### Crystals of four elements: calculated band gap and electronic permittivity

Here we give the band gap and electronic permittivity for 7 crystals of four elements. These are calculated values, obtained with N12 in VASP. The structures were not relaxed with the method used for these calculations. They come from an earlier relaxation with r2SCAN. The mean atomic mass column needs no calculation, since it is fixed by the formula of each crystal. Some of the crystals considered here exist only on paper, and calculations like these do not show which of them can be made.

```
crystal	mean atomic mass (u)	band gap (eV)	electronic relative permittivity
AlPSe2S2 (C2)	46.7	1.83	5.505
InPSe2S2 (C2)	61.3	1.90	6.010
GaPSe2S2 (C2)	53.8	1.94	6.004
La2YCu3O6 (C2/m)	54.4	2.86	4.604
LaY2Cu3O6 (C2/m)	50.3	2.88	4.599
TaNbIn2O8 (P2)	52.6	3.38	4.909
Lu2ScAlO6 (C2/m)	51.8	3.96	4.305
```

There is a general trend for the electronic permittivity to fall as the band gap rises, although it does not hold for every crystal. The rule does not hold for every pair. Although InPSe2S2 has the larger band gap (1.90 eV, compared with 1.83 eV for AlPSe2S2), its electronic permittivity of 6.010 is higher than the 5.505 of AlPSe2S2. InPSe2S2 has the highest electronic permittivity in the set, at 6.010, while the lowest electronic permittivity belongs to Lu2ScAlO6, at 4.305. The 3 crystals that contain sulfur have a mean electronic permittivity of 5.840, compared with 4.604 for the rest.